**Calculated density and elastic constant C33 of crystals of space group I-4m2 that contain oxygen**

We calculated the density and elastic constant C33 of 8 crystals of space group I-4m2 that contain oxygen with SevenNet-l3i5 as implemented in SevenNet, and the table that follows reports the values obtained.

```
crystal,density (g/cm³),C33 (GPa)
LaNbSi2O8,4.742,386.25
ZrSi2SnO8,4.879,409.16
TiSiSn2O8,5.220,324.07
ScTaSi2O8,5.328,472.57
LaTaGe2O8,6.328,372.78
Li2LuInO4,6.580,69.90
LuTaSi2O8,6.786,473.70
TiIrO4,6.853,191.49
```

Within the table, TiIrO4 has the highest density, at 6.853 g/cm³, while LaNbSi2O8 has the lowest, at 4.742 g/cm³. No evident connection between the elastic constant C33 and the density can be read from the table. Although the elastic constant C33 is almost identical for ScTaSi2O8 (472.57 GPa) and LuTaSi2O8 (473.70 GPa), their density differs markedly, at 5.328 g/cm³ against 6.786 g/cm³. Splitting the table into the 5 crystals that contain silicon and the rest, we obtain mean density values of 5.391 g/cm³ and 6.587 g/cm³, respectively.